Below are the mean nearest-neighbour distance, density of states near the Fermi level and density for 8 crystals of space group P-3m1. I obtained every value from r2SCAN+rVV10 calculations run in VASP 6.6.1.

| crystal | mean nearest-neighbour distance (Å) | DOS within 0.2 eV of the Fermi level (states/eV per atom) | density (g/cm³) |
|---|---|---|---|
| TiTaS4 | 2.4436 | 0.35 | 5.116 |
| TiAl | 2.7748 | 0.69 | 3.754 |
| SiGeC | 1.9124 | 0.16 | 4.225 |
| IrRu4 | 2.6390 | 0.77 | 14.544 |
| InBP2 | 2.3602 | 0.32 | 4.595 |
| SiSn | 2.5440 | 0.23 | 4.567 |
| GaBP2 | 2.1885 | 0.28 | 4.120 |
| AlBP2 | 2.1811 | 0.26 | 3.007 |

I see a general tendency for a higher density of states near the Fermi level to go with a larger mean nearest-neighbour distance. The trend fails for InBP2 and SiSn. InBP2 leads in density of states near the Fermi level, 0.32 states/eV per atom to 0.23 states/eV per atom, and yet its mean nearest-neighbour distance of 2.3602 Å is smaller than the 2.5440 Å of SiSn. Down the group, the density of states near the Fermi level goes up at every step: AlBP2 0.26 states/eV per atom, GaBP2 0.28 states/eV per atom, InBP2 0.32 states/eV per atom. Among these results, SiGeC has the lowest density of states near the Fermi level (0.16 states/eV per atom) and IrRu4 the highest density of states near the Fermi level (0.77 states/eV per atom).